Calculations with PET-OMAD-S, performed in UPET, provide the lattice parameter a and shear modulus of the 8 crystals of space group P31m that contain sulfur tabulated below. Not all of these crystals need exist in practice. Calculations of this kind cannot show whether they can be made, and some exist only on paper.

| crystal | a (Å) | shear modulus (GPa) |
|---|---|---|
| Cd6TeSe2S3 | 7.3662 | 15 |
| AlGa2Ag3S6 | 6.1203 | 26 |
| Al2GaAg3S6 | 6.0897 | 31 |
| Cd6SeS5 | 7.1957 | 16 |
| Mg2Zn3CdSe3S3 | 6.8891 | 22 |
| MgZn3Cd2Se3S3 | 6.9165 | 22 |
| Cd6Se5S | 7.3993 | 15 |
| Zn2CdHg3Se3S3 | 7.1298 | 18 |

The data suggest an inverse link between lattice parameter a and shear modulus, in the sense that a lower shear modulus is mostly found together with a larger lattice parameter a.